### Density of states near the Fermi level and distance to the site's neighbours of point defects in crystals that contain silicon

This table gathers calculated density of states near the Fermi level and distance to the site's neighbours for 11 point defects in crystals that contain silicon. The calculations were done in VASP with r2SCAN.

| crystal | crystal structure | defect | DOS within 0.4 eV of the Fermi level (states/eV per atom) | mean distance to neighbours (Å) |
|---|---|---|---|---|
| TaSi2 | P6_222 | Ga-doped, cell of 27 atoms | 0.275 | 2.86 |
| Li2Si | R-3m | 25% Ag | 0.187 | 2.85 |
| Hf2SiAs3 | P-4m2 | 12.5% Zr | 0.281 | 2.81 |
| Pt3IrSi4 | Pm | 16.7% Ga | 0.231 | 2.70 |
| NbW2MoSi8 | Cmmm | 12.5% Ga | 0.288 | 2.67 |
| Ti2Pt2SiGe | Pmn2_1 | Ga-doped, cell of 24 atoms | 0.474 | 2.63 |
| WSiC2 | P6_3mc | 25% Bi | 0.299 | 2.52 |
| Co3Si | P6_3/mmc | As-doped, cell of 24 atoms | 1.078 | 2.46 |
| Si5Ge2C3 | I-4m2 | 20% In | 0.116 | 2.21 |
| Si2GeC | P-4m2 | 25% B | 0.201 | 2.01 |
| Si3C | C2/m | O-doped, cell of 32 atoms | 0.073 | 1.44 |

Ga-doped TaSi2 has the largest distance to the site's neighbours here, 2.86 Å, while O-doped Si3C has the smallest distance to the site's neighbours, 1.44 Å. The distance to the site's neighbours does not follow the density of states near the Fermi level in any obvious direction for this set. Among the crystals that contain carbon, 4 in all, the mean distance to the site's neighbours is 2.04 Å, while the remaining crystals average 2.71 Å.